The change in volume per atom and distance to the site's neighbours of 8 point defects in crystals that contain tellurium in this table come from rVV10 calculations in the unnamed code.

| crystal | crystal structure | defect | change in volume (%) | mean distance to neighbours (Å) |
|---|---|---|---|---|
| Sb2TeSe2 | R3m | Ge-doped, cell of 35 atoms | -0.991 | 2.921 |
| Pb2Bi2Te5 | P-3m1 | 25% Ga | -2.668 | 2.858 |
| GeBi4Te7 | P-3m1 | S-doped, cell of 36 atoms | -1.049 | 2.819 |
| Mo4Te3Se4S | Pm | P-doped, cell of 24 atoms | -2.112 | 2.421 |
| WMo2Te4Se2 | P-6m2 | Sb-doped, cell of 36 atoms | 3.094 | 2.779 |
| GeBiTe3 | P-31m | Se-doped, cell of 30 atoms | -0.726 | 2.436 |
| ZrPtTeS3 | P3m1 | 3.7% As | 0.106 | 2.546 |
| Ge2Sb4Te7Se | Cm | Bi-doped, cell of 28 atoms | 0.591 | 3.161 |

In this table the change in volume per atom and the distance to the site's neighbours show no clear relation. 3 crystals here contain bismuth. Their change in volume per atom averages -1.481 %, against 0.138 % for the others. Change in volume per atom ranges from -2.668 % for Pb2Bi2Te5 with 25% Ga to 3.094 % for Sb-doped WMo2Te4Se2.